Crystals of space group P4mm that contain rhodium: density, volume per atom and lattice parameter c

UPET calculations at the PET-MAD-S 1.6 level gave the density, volume per atom and lattice parameter c of the 6 crystals of space group P4mm that contain rhodium listed here.

```
crystal	density (g/cm³)	volume per atom (Å³)	c (Å)
Al2CuRh	6.731	13.59	5.31
TiTaAlRh	9.575	15.55	7.59
Cu2PtRh	13.454	13.12	7.16
PtRhMo2	13.529	15.03	8.19
PtRhRu2	14.841	13.99	7.72
PtRhIr2	19.694	14.39	7.71
```

Where the density is higher, the lattice parameter c is mostly larger as well. PtRhIr2 runs against this: its density is higher than that of PtRhMo2 (19.694 g/cm³ against 13.529 g/cm³), but its lattice parameter c is smaller (7.71 Å against 8.19 Å).